## Computed lattice parameter a and density of crystals of space group P-6m2 that contain nitrogen

Here are 6 crystals of space group P-6m2 that contain nitrogen with their lattice parameter a and density, calculated with PBEsol using the unnamed code. Unlike the other columns, the mean atomic mass is simply worked out from the formula.

| crystal | a (Å) | density (g/cm³) | mean atomic mass (u) |
|---|---|---|---|
| VMoN2 | 2.7906 | 7.94 | 43.73 |
| WMoN2 | 2.8462 | 12.78 | 76.95 |
| TaMoN2 | 2.8908 | 12.31 | 76.23 |
| NbMoN2 | 2.8920 | 8.77 | 54.22 |
| Ti4ZnPbN2 | 3.0818 | 7.42 | 61.51 |
| Ti3TaCN3 | 3.5427 | 6.85 | 47.32 |

Where the density is higher, the mean atomic mass tends to be higher too. VMoN2 doesn't follow this. Its density is higher than that of Ti4ZnPbN2 (7.94 g/cm³ against 7.42 g/cm³), yet its mean atomic mass, 43.73 u, is lower than the 61.51 u of Ti4ZnPbN2.

The lower density of Ti4ZnPbN2 comes entirely from the space its atoms occupy. Each takes 13.76 Å³ on average, while those of VMoN2 take 9.14 Å³, and this difference outweighs the heavier atoms of Ti4ZnPbN2. Down the group, the density increases step by step: VMoN2 7.94 g/cm³, NbMoN2 8.77 g/cm³, TaMoN2 12.31 g/cm³. Of all the crystals here, WMoN2 has the highest density (12.78 g/cm³) and Ti3TaCN3 the lowest (6.85 g/cm³).